# Table of distance to the site's neighbours, substitution energy and density of states near the Fermi level for point defects in crystals that contain rhenium

The table lists the distance to the site's neighbours, substitution energy and density of states near the Fermi level of 11 point defects in crystals that contain rhenium, calculated with PBEsol in the unnamed plane-wave code.

| crystal | crystal structure | defect | mean distance to neighbours (Å) | substitution energy (eV) | DOS within 0.4 eV of the Fermi level (states/eV per atom) |
|---|---|---|---|---|---|
| ReWO6 | Pmma | N-doped, cell of 32 atoms | 1.84 | 4.10 | 0.14 |
| Re3MoTe4S4 | R3m | Sb-doped, cell of 48 atoms | 2.63 | 3.03 | 0.28 |
| ReMoTe2S2 | Imm2 | As-doped, cell of 24 atoms | 2.48 | 1.46 | 0.45 |
| Re3SnTe4S4 | R3m | P-doped, cell of 48 atoms | 2.38 | 0.77 | 0.42 |
| TiReSi | P-62m | V-doped, cell of 27 atoms | 2.44 | 0.53 | 0.42 |
| ThReB4 | Cmmm | W-doped, cell of 24 atoms | 2.42 | 0.17 | 0.32 |
| Re | hcp | Fe-doped, cell of 36 atoms | 2.70 | 0.12 | 0.83 |
| Nb3ReSe8 | – | Ta-doped, sheet, cell of 36 atoms | 2.57 | 0.09 | 0.43 |
| ReW6 | C2/m | Mn-doped, cell of 28 atoms | 2.71 | 0.07 | 0.60 |
| Re3MoO12 | P4/mmm | F-doped, cell of 32 atoms | 1.98 | -0.87 | 0.23 |
| ReO3 | P6_322 | V-doped, +1.5% biaxial strain in the (0001) plane, cell of 24 atoms | 1.89 | -1.45 | 0.26 |

Crystals with a higher density of states near the Fermi level tend to have a larger distance to the site's neighbours. Counter to this, P-doped Re3SnTe4S4 combines a higher density of states near the Fermi level than Sb-doped Re3MoTe4S4 (0.42 states/eV per atom against 0.28 states/eV per atom) with a smaller distance to the site's neighbours (2.38 Å against 2.63 Å). Extremes of density of states near the Fermi level: maximum 0.83 states/eV per atom (Fe-doped Re), minimum 0.14 states/eV per atom (N-doped ReWO6). Energies are for neutral defects. Atoms removed or added are exchanged with the pure elements.